Calculated density, density of states at the Fermi level and lattice parameter a of crystals of space group F-43m

This data set lists the density, density of states at the Fermi level and lattice parameter a of 7 crystals of space group F-43m. All values were calculated with PBEsol in the unnamed code.

```
crystal   density (g/cm³)  DOS at the Fermi level (states/eV per atom)   a (Å)
NbMnInCo             9.49                                          0.2  6.0825
NbMnGaCo             9.07                                          0.1  5.8730
InFeAgPd            10.05                                          0.7  6.3370
NbMnTlCo            11.51                                          1.2  6.1905
InAgPdRe            12.94                                          0.6  6.4196
MnInAgPd             9.75                                          0.5  6.3961
InCuAgPd            10.40                                          0.3  6.3056
```

Sorting the table by density shows that the density of states at the Fermi level is mostly higher where the density is higher, though not in every case. One counter-example is InAgPdRe, whose density of 12.94 g/cm³ is higher than the 10.05 g/cm³ of InFeAgPd. Even so, its density of states at the Fermi level is lower, at 0.6 states/eV per atom compared with 0.7 states/eV per atom.